Here are 18 films with (100) faces. Their mean nearest-neighbour distance and surface energy were calculated with MACE-MPA-0 in MACE.

```
crystal	crystal structure	film	mean nearest-neighbour distance (Å)	surface energy (J/m²)
ScTaO4(100)	Cmmm	6.7 Å	1.908	1.3
W4Mo(100)	C2/m	12.9 Å	2.670	3.6
NiPtSiGe(100)	Pmn2_1	5.3 Å	2.355	1.4
TiW(100)	P2_1/m	10.9 Å	2.652	2.4
BaNi2P2(100)	I4/mmm	4.0 Å	2.399	0.8
Ni2CuSn(100)	Ama2	4.3 Å	2.534	1.1
ScPO4(100)	I-4	8.6 Å	1.598	0.9
TiO2(100)	P4_2/mnm	7.0 Å	1.889	0.7
SrSnP(100)	P4/nmm	8.6 Å	2.647	0.6
In3As2N(100)	Imm2	8.1 Å	2.311	0.4
In3AsP2(100)	I-4m2	6.4 Å	2.561	0.5
LuNi2B2C(100)	I4/mmm	3.5 Å	1.833	2.0
CoNi2Si6(100)	I4/mmm	3.8 Å	2.300	1.4
WMo(100)	Cmmm	11.0 Å	2.699	3.6
FeW2B2(100)	Immm	9.5 Å	2.068	4.0
ZrTiO4(100)	I-4m2	5.8 Å	1.920	0.6
TiIrO4(100)	Cmmm	9.6 Å	1.952	1.1
Sn4PbSe5(100)	I4/mmm	4.3 Å	2.798	0.1
```

I see no consistent link between the surface energy and the mean nearest-neighbour distance in these data. The largest mean nearest-neighbour distance belongs to Sn4PbSe5(100) (2.798 Å) and the smallest to ScPO4(100) (1.598 Å).